Here we compare 9 crystals of space group Fm-3c in terms of their lattice parameter a, net spin moment per atom and formation energy. The values were computed with PBE+U, using VASP 6.6.1. The mean atomic mass is not a result of the calculations. It follows directly from the chemical formula.

```
crystal   a (Å)  mean atomic mass (u)  net moment per atom (μB)  formation energy (eV/atom)
GdAg12Rh  13.01                   111                      0.53                       0.043
GdNiAg12  12.94                   108                      0.55                       0.042
GdCoPd12  12.41                   107                      0.17                      -0.107
EuCu12Pt  11.77                    79                      0.00                      -0.076
EuZn12Co  12.19                    71                      0.53                      -0.156
EuZnCu12  11.71                    70                      0.51                      -0.046
GdZn12Be  12.00                    68                      0.51                      -0.152
GdCo12Cu  11.20                    66                      0.81                      -0.006
EuFe12Co  11.54                    63                      1.74                       0.104
```

Crystals with a higher mean atomic mass mostly show a larger lattice parameter a too, even if a few do not follow this pattern. The tendency breaks down for EuCu12Pt and EuZn12Co: EuCu12Pt has the higher mean atomic mass of the two (79 u against 71 u), yet its lattice parameter a (11.77 Å) is smaller than that of EuZn12Co (12.19 Å). Averaged over the 3 crystals that contain copper, the lattice parameter a is 11.56 Å, compared with 12.35 Å for the remaining ones.